The table below lists the mean nearest-neighbour distance and lattice parameter c of 8 crystals of space group P4/mmm that contain selenium, all calculated with vdW-DF-cx in SIESTA.

| crystal | mean nearest-neighbour distance (Å) | c (Å) |
|---|---|---|
| TiPbSeO2 | 2.28 | 5.1249 |
| HgSnTeSe | 2.97 | 6.1485 |
| CdSnTeSe | 2.99 | 6.1036 |
| MgSnTeSe | 2.99 | 6.1016 |
| GeSnTeSe | 3.00 | 6.0812 |
| RbSr3AsSe2 | 3.08 | 6.1063 |
| Sn2TeSe | 3.11 | 6.2216 |
| SnPbTeSe | 3.13 | 6.2671 |

In most cases, a crystal whose mean nearest-neighbour distance is larger also has a larger lattice parameter c. Not every pair follows this. The lattice parameter c of GeSnTeSe (6.0812 Å) is smaller than that of HgSnTeSe (6.1485 Å), even though GeSnTeSe has a larger mean nearest-neighbour distance, 3.00 Å against 2.97 Å. The mean nearest-neighbour distance ranges from 2.28 Å for TiPbSeO2 up to 3.13 Å for SnPbTeSe.